## Table of surface energy and density of states near the Fermi level: films with (10-10) faces

For 9 films with (10-10) faces, the following table gives the surface energy and density of states near the Fermi level. All values were calculated with PBEsol, using Quantum ESPRESSO.

| crystal | crystal structure | film | surface energy (J/m²) | DOS within 0.2 eV of the Fermi level (states/eV per atom) |
|---|---|---|---|---|
| Ta2N(10-10) | P-31m | 13.7 Å | 3.188 | 0.6 |
| Pd(10-10) | P6_3/mmc | 9.5 Å | 1.788 | 2.1 |
| ScAuGe(10-10) | P6_3mc | 14.9 Å | 1.660 | 0.4 |
| ZrRu2(10-10) | P6_3/mmc | 8.9 Å | 2.750 | 1.4 |
| RuRe(10-10) | R-3m | 4.7 Å | 3.250 | 0.9 |
| ZrVC2(10-10) | R-3m | 4.5 Å | 3.687 | 0.8 |
| NbC(10-10) | NiAs type | 5.4 Å | 2.753 | 0.5 |
| NbW2(10-10) | P-3m1 | 7.8 Å | 3.646 | 0.9 |
| TaN(10-10) | P-62m | 15.0 Å | 3.717 | 0.4 |

The density of states near the Fermi level and the surface energy of these crystals do not appear to be related in any clear way.